## Films with (110) faces that contain tungsten: calculated surface energy and mean nearest-neighbour distance

We report the surface energy and mean nearest-neighbour distance of 15 films with (110) faces that contain tungsten. Every value results from a calculation with MACE-MPA-0 in MACE.

```
crystal	crystal structure	film	surface energy (J/m²)	mean nearest-neighbour distance (Å)
WMoSi4(110)	C2/m	8.9 Å	2.31	2.5452
HfFe2W(110)	P4/mmm	6.4 Å	2.22	2.5475
W(110)	bcc	4.5 Å	3.12	2.6538
NiW(110)	P4/mmm	11.3 Å	2.98	2.5897
HfCoW(110)	Fmmm	4.3 Å	2.05	2.4484
NbW4(110)	I4/mmm	6.7 Å	3.05	2.7199
FeW3(110)	Fm-3m	6.5 Å	2.83	2.6552
W6C5(110)	C2/m	8.7 Å	2.52	2.0608
TaNbW3(110)	I4mm	9.1 Å	2.90	2.7143
TiCr2WC2(110)	P4mm	8.5 Å	2.30	1.9641
W3Mo4(110)	C2/m	12.9 Å	3.18	2.6859
Ta2W(110)	P4/mmm	4.6 Å	2.61	2.6865
Ta2RuW(110)	P4/mmm	9.0 Å	2.67	2.7068
CrWSi4(110)	C2/m	11.6 Å	2.00	2.4932
WMoN(110)	I4_1md	7.5 Å	2.29	2.0500
```

The surface energy and the mean nearest-neighbour distance follow a common trend: where the surface energy is higher, the mean nearest-neighbour distance is usually larger too. The trend does not hold for W(110) and Ta2RuW(110). Although the surface energy of W(110) is higher (3.12 J/m² against 2.67 J/m²), its mean nearest-neighbour distance is smaller (2.6538 Å against 2.7068 Å). The mean nearest-neighbour distance ranges from 1.9641 Å for TiCr2WC2(110) to 2.7199 Å for NbW4(110). The mean nearest-neighbour distance separates WMoSi4(110) (2.5452 Å) from TiCr2WC2(110) (1.9641 Å), even though their surface energy nearly matches (2.31 J/m² and 2.30 J/m²).